The table lists 13 point defects in crystals that contain selenium with their defect formation energy, maximum shift of a host atom and outward shift of the neighbours. All values were calculated with SevenNet-0+D3(BJ) in SevenNet 0.13.0.

| crystal | crystal structure | defect | defect formation energy (eV) | max. shift of a host atom (Å) | mean outward shift of neighbours (Å) |
|---|---|---|---|---|---|
| Al8Te4SeS3 | – | Se-on-Te antisite (site 1 of 2), sheet, cell of 32 atoms | -1.27 | 0.449 | -0.1 |
| Mo4Se3S5 | P3m1 | S-on-Mo antisite (site 4 of 4), cell of 36 atoms | 4.48 | 0.072 | 0.0 |
| ZrSe2 | CdI2 type | Se vacancy, cell of 23 atoms | 0.61 | 0.310 | 0.3 |
| Mg4Hg2Te3Se3 | P3m1 | Mg-on-Hg antisite (next to 4 Te), cell of 48 atoms | -1.46 | 0.059 | -0.1 |
| Ga2In2SeS3 | P3m1 | Ga vacancy (site 1 of 2), +1.5% biaxial strain in the (0001) plane, cell of 31 atoms | 2.41 | 1.264 | 0.2 |
| MgZn4SeS4 | R3m | S vacancy (site 3 of 4), cell of 29 atoms | 4.19 | 0.543 | -0.2 |
| BiSb3Te5Se | R3m | Te-on-Sb antisite (site 2 of 3), cell of 30 atoms | 0.48 | 0.031 | 0.0 |
| GaInTeSe | P3m1 | Te vacancy (next to 3 Ga), cell of 31 atoms | 1.83 | 0.358 | -0.4 |
| MoSeS | P-6m2 | Mo vacancy (next to 6 Se), cell of 23 atoms | 3.76 | 0.119 | -0.1 |
| GeSnSe3S | P3m1 | S vacancy, cell of 23 atoms | 1.48 | 1.190 | 0.0 |
| Ga2In2Se3S | P3m1 | Se vacancy (site 1 of 3), +1% biaxial strain in the (0001) plane, cell of 31 atoms | 1.85 | 0.171 | -0.2 |
| SnSeS | P6_3mc | Sn vacancy, cell of 23 atoms | 2.65 | 1.125 | 0.0 |
| AlHSe2 | Pnma | H vacancy, cell of 31 atoms | 0.42 | 0.127 | 0.0 |

The highest defect formation energy belongs to the S-on-Mo antisite in Mo4Se3S5, at 4.48 eV. The lowest belongs to the Mg-on-Hg antisite in Mg4Hg2Te3Se3, at -1.46 eV. The maximum shift of a host atom does not follow the defect formation energy in any clear way here. Of the crystals in the table, 4 contain tellurium. They average -0.10 eV in defect formation energy. The remaining crystals average 2.43 eV.